Crystals that contain magnesium: Poisson's ratio, shear modulus and longitudinal speed of sound

I ran PBEsol calculations in the unnamed plane-wave code for 9 crystals that contain magnesium, and the table gives the resulting Poisson's ratio, shear modulus and longitudinal speed of sound.

<table>
<tr><th>crystal</th><th>structure</th><th>Poisson's ratio</th><th>shear modulus (GPa)</th><th>longitudinal speed of sound (km/s)</th></tr>
<tr><td>MgCO3</td><td>R-3c</td><td>0.25</td><td>66</td><td>8.128</td></tr>
<tr><td>Mg2ZrTi3O10</td><td>Cm</td><td>0.32</td><td>68</td><td>8.096</td></tr>
<tr><td>Mg3Zn2CdO6</td><td>P3m1</td><td>0.29</td><td>79</td><td>6.886</td></tr>
<tr><td>SrCaMg2O8</td><td>P-1</td><td>0.34</td><td>38</td><td>6.568</td></tr>
<tr><td>MgZn4O5</td><td>I-4m2</td><td>0.37</td><td>41</td><td>6.131</td></tr>
<tr><td>MgSe</td><td>rock salt</td><td>0.22</td><td>44</td><td>5.407</td></tr>
<tr><td>MgZnSi2Sb2As2</td><td>C2</td><td>0.29</td><td>28</td><td>4.631</td></tr>
<tr><td>Mg3Te2Se</td><td>P3m1</td><td>0.36</td><td>12</td><td>3.899</td></tr>
<tr><td>MgGaInSe4</td><td>R3m</td><td>0.34</td><td>16</td><td>3.657</td></tr>
</table>

As a rule, though not without exceptions, a higher shear modulus goes together with a higher longitudinal speed of sound in this table. This does not hold for Mg3Zn2CdO6 and MgCO3. Although the shear modulus of Mg3Zn2CdO6 is higher (79 GPa compared with 66 GPa), its longitudinal speed of sound is lower (6.886 km/s compared with 8.128 km/s). The 5 crystals that contain oxygen have a mean shear modulus of 58 GPa, against 25 GPa for the others. Calculations of this kind do not establish whether all of these crystals can actually be made, and some of them exist only on paper.